Here we look at 9 mercury vacancies. For each one, the table gives the maximum shift of a host atom and defect formation energy, calculated with PBE using the unnamed plane-wave code.

```
crystal    crystal structure                                                                 defect  max. shift of a host atom (Å)  defect formation energy (eV)
CdHgS2                    Cm                             Hg vacancy (site 2 of 3), cell of 35 atoms                          0.163                           2.6
HgS                   P6_3mc                             Hg vacancy (site 3 of 3), cell of 35 atoms                          0.235                           2.1
Hg6TeSe5                P3m1                             Hg vacancy (site 5 of 6), cell of 35 atoms                          0.244                           2.0
CdHgSeS                 P3m1                                           Hg vacancy, cell of 35 atoms                          0.270                           2.1
HgSnCO                   R3m                                           Hg vacancy, cell of 63 atoms                          0.282                           2.1
CdHgTeSe                P3m1                                           Hg vacancy, cell of 35 atoms                          0.285                           1.9
Hg2TeS                 P-4m2  Hg vacancy, −0.5% biaxial strain in the (001) plane, cell of 31 atoms                          0.394                           1.5
Hg5Te2S3                 R3m                             Hg vacancy (site 5 of 5), cell of 29 atoms                          0.460                           1.2
Cs2HgPdI6             I4/mmm                                           Hg vacancy, cell of 39 atoms                          0.649                           1.4
```

Among these crystals, the maximum shift of a host atom is largest for the Hg vacancy in Cs2HgPdI6, where it reaches 0.649 Å. It is smallest for the Hg vacancy in CdHgS2, at 0.163 Å. As a rule, crystals with a higher defect formation energy have a smaller maximum shift of a host atom, though the rule does not hold in every case. One exception is given by the Hg vacancy in HgSnCO and the Hg vacancy in Hg6TeSe5, with values of defect formation energy of 2.1 eV and 2.0 eV and values of maximum shift of a host atom of 0.282 Å and 0.244 Å. Here the crystal with the higher defect formation energy, the Hg vacancy in HgSnCO, has the larger maximum shift of a host atom. The 3 crystals that contain cadmium have a mean maximum shift of a host atom of 0.239 Å, while the rest have a mean of 0.377 Å.

All defects in this section are neutral. Their energies refer to atoms being exchanged with the pure elements.